# Elastic constant C13, shear modulus and elastic constant C11 in crystals that contain aluminium

The elastic constant C13, shear modulus and elastic constant C11 of 11 crystals that contain aluminium were calculated with PBEsol, using the unnamed plane-wave code, and are collected in the table.

```
crystal             C13 (GPa)  shear modulus (GPa)  C11 (GPa)
AlGaInSb3 (P6_3mc)       24.5                24.23      82.70
AlGaAsP3 (P3m1)          28.0                30.30     124.55
TiNb2Al (P4/mmm)        113.0                41.16     174.07
Al3Ag (P4/mmm)           54.8                43.03     167.48
Al3AsP2 (P-4m2)          62.1                43.55     148.81
AlGa3InP5 (R3m)          41.5                45.70     148.15
ZnAlSeN (R3m)            61.7                49.50     189.67
ScAlAu (P6_3mc)          66.8                56.63     235.94
Al3CoRh (P3m1)           91.9                71.99     242.93
Al4PN3 (P3m1)            97.0                72.31     250.11
NbAl5 (R-3c)             59.4                87.04     201.88
```

Across the table, elastic constant C11 and shear modulus tend to increase together: crystals with a higher elastic constant C11 mostly have a higher shear modulus. Comparing TiNb2Al with AlGa3InP5 gives a counterexample. The elastic constant C11 of TiNb2Al (174.07 GPa) exceeds that of AlGa3InP5 (148.15 GPa), while the shear modulus of TiNb2Al (41.16 GPa) is lower than that of AlGa3InP5 (45.70 GPa).

A similar departure occurs for Al3CoRh and NbAl5. Although Al3CoRh has the higher elastic constant C11 (242.93 GPa, compared with 201.88 GPa for NbAl5), the shear modulus of Al3CoRh is lower, at 71.99 GPa against 87.04 GPa. A mean shear modulus of 33.41 GPa is found for the 3 crystals that contain gallium, against 58.15 GPa for the rest.

Not all of these crystals are necessarily accessible. Calculations of this kind do not decide the question, and some crystals exist only on paper.